### Computed values for crystals of two elements: density of states near the Fermi level and degree of spin polarisation near the Fermi level

The table below covers 10 crystals of two elements. For each one it gives the density of states near the Fermi level and degree of spin polarisation near the Fermi level as I computed them with revTPSS in VASP. For the structures I used PBEsol relaxations done in advance, with a different method from the one used here.

```
crystal         DOS within 0.2 eV of the Fermi level (states/eV per atom)  degree of spin polarisation (%)
FeNi (P4/nmm)                                                        0.85                             38.1
CoNi (P4/nmm)                                                        1.18                             75.3
CoAg (WC type)                                                       0.65                             55.7
VO2 (rutile)                                                         0.45                             99.2
FeNi3 (R-3m)                                                         1.08                             69.3
Al3Co (R-3m)                                                         0.46                             22.6
FeNi3 (Cmmm)                                                         0.95                             68.1
Mn3Ga (I4/mmm)                                                       0.75                             51.5
AlCo (P3m1)                                                          0.88                             48.5
Co3Ir (P-6m2)                                                        1.09                             18.4
```

VO2 has the highest degree of spin polarisation near the Fermi level in the table at 99.2 %, and Co3Ir has the lowest degree of spin polarisation near the Fermi level at 18.4 %. In this set, the degree of spin polarisation near the Fermi level and the density of states near the Fermi level don't seem to be connected in any obvious way. The 5 crystals that contain cobalt have a mean degree of spin polarisation near the Fermi level of 44.1 %, the others one of 65.2 %.